## Crystals that contain titanium: maximum atomic spin moment and density of states near the Fermi level

For 6 crystals that contain titanium, the table gives the maximum atomic spin moment and density of states near the Fermi level as calculated with rev-vdW-DF2 in VASP.

| crystal | max. spin moment of an atom (μB) | DOS within 0.2 eV of the Fermi level (states/eV per atom) |
|---|---|---|
| TiVSe3S (P3m1) | 0.976 | 0.4 |
| TiAlSb2O6 (Pmm2) | 0.534 | 0.2 |
| TiAl3O6 (R3) | 0.866 | 0.5 |
| ZrTiVS6 (P3m1) | 1.075 | 0.3 |
| TiCl3 (R-3) | 0.834 | 0.7 |
| TiSnPbC (P3m1) | 0.905 | 0.8 |

The table places TiSnPbC at one end of the density of states near the Fermi level range, with 0.8 states/eV per atom, and TiAlSb2O6 at the other, with 0.2 states/eV per atom. In this table, density of states near the Fermi level and maximum atomic spin moment show no clear relation.